Computed distance to the site's neighbours and change in volume per atom of point defects in crystals that contain palladium

This table gives the distance to the site's neighbours and change in volume per atom of 17 point defects in crystals that contain palladium. Every value was computed with EAM using LAMMPS 22 Jul 2025.

| crystal | crystal structure | defect | mean distance to neighbours (Å) | change in volume (%) |
|---|---|---|---|---|
| Co5Pd2 | R-3m | 5% Ni | 2.554 | -0.09 |
| Ni5Pd | C2/m | Co-doped, cell of 36 atoms | 2.561 | 0.06 |
| Ni2Pd | CdI2 type | 11.1% Co | 2.594 | -1.39 |
| Co9Pd5 | P3m1 | 3.7% Fe | 2.597 | 0.06 |
| Co2Pd | I4/mmm | 20% Cu | 2.610 | -1.75 |
| Fe3Ni4Pd3Pt2 | P2/m | 12.5% Cu | 2.612 | 0.20 |
| Cu3Pd | P4/mmm | 25% Au, −2% biaxial strain in the (001) plane | 2.616 | 0.73 |
| CoNiPd2 | Pmm2 | 25% Fe | 2.629 | 0.08 |
| Co4Pd3 | C2/m | 6.67% Cu | 2.640 | -0.68 |
| Fe2PdPt | Cmmm | 12.5% Au | 2.648 | 0.39 |
| NiPd | R-3m | Co-doped, cell of 32 atoms | 2.651 | 0.00 |
| Co5PdPt4 | P4/mmm | 12.5% Au | 2.656 | 0.81 |
| FeCo3Pd2 | P3m1 | 25% Cu | 2.664 | 0.18 |
| FePd | R-3m | 6.25% Ag | 2.687 | 0.61 |
| Pd | fcc | 12.5% Ag | 2.764 | 1.48 |
| PdPt | P4/mmm | 12.5% Pb, −0.5% biaxial strain in the (001) plane | 2.878 | 4.64 |
| Ti2Pd3 | Cmcm | 16.7% Ag | 2.879 | 1.42 |

PdPt with 12.5% Pb has the largest change in volume per atom in the table, at 4.64 %, and Co2Pd with 20% Cu the smallest, at -1.75 %. Sorting by change in volume per atom shows a tendency: the larger the change in volume per atom, the larger the distance to the site's neighbours, with some departures. Fe3Ni4Pd3Pt2 with 12.5% Cu and Co-doped NiPd run against this tendency: Fe3Ni4Pd3Pt2 with 12.5% Cu has the larger change in volume per atom of the two (0.20 % against 0.00 %), yet its distance to the site's neighbours is smaller (2.612 Å against 2.651 Å). Crystals that contain platinum, 4 in all, reach a mean change in volume per atom of 1.51 %. The remaining ones come to 0.05 %.